Scope: 10 films with (111) faces. Quantities: work function and surface energy. Method: PBE, run in SIESTA.

| crystal | crystal structure | film | work function (eV) | surface energy (J/m²) |
|---|---|---|---|---|
| Al3Ni(111) | Cu3Au type | 8.9 Å | 3.9 | 0.77 |
| YPb3(111) | Cu3Au type | 8.5 Å | 3.5 | 0.41 |
| LuGa3(111) | Cu3Au type | 4.9 Å | 3.4 | 0.97 |
| Al3Cu(111) | Cu3Au type | 9.1 Å | 3.9 | 0.84 |
| Cu3Pt(111) | Cu3Au type | 4.3 Å | 5.2 | 1.72 |
| Ni(111) | fcc | 6.1 Å | 4.8 | 2.34 |
| Ru(111) | fcc | 6.5 Å | 4.8 | 2.40 |
| Ag3Pd(111) | Cu3Au type | 9.4 Å | 4.5 | 0.96 |
| Ir2P(111) | antifluorite | 6.5 Å | 4.4 | 2.13 |
| Co(111) | fcc | 10.2 Å | 4.9 | 2.33 |

As a rule, the work function is larger for the crystals whose surface energy is higher. One exception is LuGa3(111) against Al3Ni(111): LuGa3(111) has the higher surface energy (0.97 J/m² against 0.77 J/m²), yet its work function is smaller (3.4 eV against 3.9 eV).

Ni(111) also runs against the tendency. Its surface energy is higher than that of Cu3Pt(111) (2.34 J/m² against 1.72 J/m²), yet its work function is smaller than that of Cu3Pt(111) (4.8 eV against 5.2 eV). The surface energy ranges from 0.41 J/m² for YPb3(111) to 2.40 J/m² for Ru(111).